Calculated gap between filled and empty levels, outward shift of the neighbours, maximum shift of a host atom and defect formation energy of point defects in crystals that contain aluminium

For 10 point defects in crystals that contain aluminium, the gap between filled and empty levels, outward shift of the neighbours, maximum shift of a host atom and defect formation energy were calculated with PBEsol using VASP, and the results are collected in the following table.

\begin{tabular}{lrrrrrr}
\hline
crystal & crystal structure & defect & gap between filled and empty levels (eV) & mean outward shift of neighbours (Å) & max. shift of a host atom (Å) & defect formation energy (eV) \\
\hline
AlGa3Sb4 & Amm2 & Sb vacancy (next to 2 Al and 2 Ga), cell of 31 atoms & 0.00 & -0.558 & 0.7 & 2.978 \\
AlIn2N3 & Cmc2\_1 & In vacancy (site 2 of 2), cell of 23 atoms & 0.00 & 0.187 & 0.2 & 6.388 \\
AlB3P4 & P-4m2 & P vacancy (next to 2 B), cell of 31 atoms & 0.00 & 0.386 & 0.4 & 2.815 \\
GaAlP2 & P3m1 & P vacancy (site 6 of 6), cell of 35 atoms & 0.00 & -0.224 & 0.3 & 3.398 \\
MgAlInO4 & R3m & Al vacancy, cell of 27 atoms & 0.00 & 0.194 & 0.4 & 11.767 \\
AlInCu2O4 & P-3m1 & Al-on-Cu antisite, cell of 32 atoms & 0.34 & -0.077 & 0.2 & -0.803 \\
ScAl2N3 & Cm & N vacancy (site 1 of 6), cell of 35 atoms & 0.37 & -0.071 & 0.1 & 4.317 \\
AlGaInN3 & P3m1 & Al-on-Ga antisite (site 1 of 2), cell of 36 atoms & 0.76 & -0.048 & 0.0 & -1.694 \\
AlGa2As2P & I-4m2 & Al-on-Ga antisite, cell of 30 atoms & 1.36 & 0.004 & 0.0 & -0.287 \\
GaAl3N4 & Pmn2\_1 & Al-on-Ga antisite, cell of 32 atoms & 3.55 & -0.043 & 0.0 & -1.809 \\
\hline
\end{tabular}

On the whole, a larger maximum shift of a host atom goes with a smaller gap between filled and empty levels in this table. A mean gap between filled and empty levels of 1.13 eV is found for the 5 crystals that contain gallium, compared with 0.14 eV for the others.

Only neutral defects are treated. For their energies, atoms are exchanged with the pure elements.